Overview of point defects in crystals that contain oxygen with calculated maximum gap near the Fermi level and maximum atomic spin moment

The values in this table come from PBEsol calculations in GPAW and cover the maximum gap near the Fermi level and maximum atomic spin moment of 14 point defects in crystals that contain oxygen. The crystal structures come from a prior relaxation with PBE.

```
crystal    crystal structure                                                                                 defect  max. gap near the Fermi level (eV)  max. spin moment of an atom (μB)
InGaZnO4                 R3m                                                              N-doped, cell of 28 atoms                                0.48                              0.20
AlGaAg2O4              P-3m1                                                             Zn-doped, cell of 32 atoms                                0.77                              0.06
BaSnO3      cubic perovskite                                                              V-doped, cell of 40 atoms                                1.06                              0.84
SnSiO4                  P2_1                                                              P-doped, cell of 24 atoms                                1.11                              0.32
MgZn2O3                 P3m1  Zn vacancy (site 2 of 2), +0.75% biaxial strain in the (0001) plane, cell of 23 atoms                                1.33                              0.27
Li2ZrWO6                  R3                                                                                16.7% N                                1.83                              0.25
BaTiO3                  P4mm               Ti interstitial, −1% biaxial strain in the (001) plane, cell of 41 atoms                                2.00                              0.94
LaTaO4                Cmc2_1                                                                                12.5% N                                2.18                              0.26
CsLiSO4                 P6_3                                                            S vacancy, cell of 27 atoms                                2.38                              0.93
HfO2                  P2_1/c                                                                                12.5% N                                2.81                              0.24
ScAlGa2O6                 R3                                                             Zn-doped, cell of 40 atoms                                3.35                              0.10
Mg4NbAlO8                I-4                                                           Mg vacancy, cell of 27 atoms                                3.39                              0.42
ZrO2                    C2/m                                                                                  25% Y                                4.08                              0.16
BeO                 wurtzite                                     12.5% Li, +2.4% biaxial strain in the (0001) plane                                6.61                              0.15
```

In this table, the maximum gap near the Fermi level and the maximum atomic spin moment show no clear relation. For the 3 crystals that contain gallium, the mean maximum atomic spin moment comes to 0.12 μB. The remaining crystals average 0.43 μB. The largest maximum atomic spin moment belongs to the Ti interstitial in BaTiO3 (0.94 μB), the smallest to Zn-doped AlGaAg2O4 (0.06 μB).